Calculated band gaps of crystals that contain tin

The table below gives the band gaps of 6 crystals that contain tin, calculated with B3LYP in PySCF 2.15.1. Each structure had first been relaxed with PBE. The column of mean atomic mass follows directly from each formula rather than from the calculations.

```
crystal  structure  band gap (eV)  mean atomic mass (u)
SnO2         Fd-3m           3.16                    50
Ca3SnO       Pm-3m           0.82                    51
SnSiO4       F-43m           4.80                    35
SiSn          Imm2           0.72                    73
SiSnC2       P-4m2           2.59                    43
HgSnAsN       P3m1           0.00                   102
```

Crystals with a higher mean atomic mass tend to have a smaller band gap. Compare SnO2 with SiSnC2: the mean atomic mass is 50 u for SnO2 and 43 u for SiSnC2, so higher for SnO2, whereas the band gap of SnO2, 3.16 eV, is larger than that of SiSnC2, 2.59 eV. The 3 crystals that contain oxygen have a mean band gap of 2.93 eV, against 1.10 eV for the rest.